Crystals that contain lead: bulk modulus and transverse speed of sound

Calculated values (PBEsol, VASP 6.6.1) of the bulk modulus and transverse speed of sound are listed for 14 crystals that contain lead.

\begin{tabular}{lrr}
\hline
crystal & bulk modulus (GPa) & transverse speed of sound (km/s) \\
\hline
SrYPb6 (Fm-3m) & 48.89 & 1.30 \\
Pb5Se3S2 (I4/mmm) & 56.05 & 1.96 \\
Pb3SeS2 (Immm) & 57.78 & 1.99 \\
La3PbC (Pm-3m) & 64.53 & 2.34 \\
MgPbS2 (P4/mmm) & 64.95 & 2.60 \\
Sc3PbB (Pm-3m) & 84.87 & 3.45 \\
PtPb (NiAs type) & 111.94 & 1.52 \\
CaPbO3 (R-3) & 112.93 & 2.59 \\
Hf3PbB (Pm-3m) & 129.17 & 2.35 \\
Ge2PbC3 (P3m1) & 145.84 & 3.67 \\
BaTi2PbO6 (Fm-3m) & 184.25 & 3.86 \\
NbAlPb2O6 (Fm-3m) & 185.64 & 3.31 \\
Ge3PbO8 (C2/m) & 196.74 & 3.68 \\
Si5PbC6 (P31m) & 198.05 & 5.51 \\
\hline
\end{tabular}

Bulk modulus and transverse speed of sound mostly rise together: a higher bulk modulus usually means a higher transverse speed of sound. Counterexample: PtPb and La3PbC. Bulk modulus: 111.94 GPa and 64.53 GPa. Transverse speed of sound: 1.52 km/s and 2.34 km/s. So PtPb has the higher bulk modulus and yet the lower transverse speed of sound.